**Worked example: band gap, density and mean nearest-neighbour distance for crystals of two elements**

We consider 14 crystals of two elements. For each of them, band gap, density and mean nearest-neighbour distance were calculated with PBE+D3(BJ), using Quantum ESPRESSO.

```
crystal,structure,band gap (eV),density (g/cm³),mean nearest-neighbour distance (Å)
MgO,rock salt,4.79,3.6,2.1050
MgBr2,CdI2 type,4.37,3.9,2.6726
BaO2,I4/mmm,2.33,5.6,1.8980
InP,P4/nmm,0.00,5.7,2.6830
ZnO,P6_3/mmc,0.74,4.8,1.8875
SnF4,I4/mmm,3.14,4.7,1.9705
AlF3,ReO3 type,7.64,2.9,1.8092
GeO2,P4_2/nmc,2.24,5.0,1.7884
Se2S,C2,0.93,4.4,2.2708
AlCl3,C2/m,5.11,2.5,2.3300
H2O,P4_2nm,5.40,1.6,0.9989
SnF4,P2/c,3.45,4.3,1.9773
Li2Se,antifluorite,2.92,3.1,2.5364
In2Se3,Imm2,0.18,5.4,2.5783
```

For AlF3 the band gap is 7.64 eV, the largest value in the table. For InP it is 0.00 eV, the smallest value. The density and the band gap are roughly opposed here. A higher density generally comes with a smaller band gap. BaO2 and ZnO run against this tendency. Although BaO2 has the higher density (5.6 g/cm³, compared with 4.8 g/cm³ for ZnO), its band gap of 2.33 eV is larger than the 0.74 eV of ZnO. Next, compare MgBr2 with Li2Se. This comparison also goes against the tendency. The density is 3.9 g/cm³ for MgBr2 and 3.1 g/cm³ for Li2Se, so the density of MgBr2 is higher. The band gap is 4.37 eV for MgBr2 and 2.92 eV for Li2Se. Thus the band gap of MgBr2 is larger than that of Li2Se.